## Crystals of the CsCl type: computed lattice parameters a

The following lattice parameters a of 10 crystals of the CsCl type were calculated with VASP at the PBE level. Unlike the other columns, the mean atomic mass follows directly from the formula.

```
crystal	mean atomic mass (u)	a (Å)
TaV	115.9	3.17
WC	97.9	2.73
LaB	74.9	3.41
BTe	69.2	3.23
NbP	61.9	3.11
RbCl	60.5	4.00
KCl	37.3	3.84
GaH	35.4	2.93
TiB	29.3	2.79
NaCl	29.2	3.51
```

- RbCl has the largest lattice parameter a in the table (4.00 Å), and WC has the smallest lattice parameter a (2.73 Å).
- The mean atomic mass and the lattice parameter a show no clear relation in this table.
- With mean atomic masses of 29.3 u and 29.2 u, TiB and NaCl are almost alike in mean atomic mass, yet their lattice parameters a differ clearly: 2.79 Å against 3.51 Å.
- Going down the group in NaCl 3.51 Å, KCl 3.84 Å, RbCl 4.00 Å, the lattice parameter a grows at every step.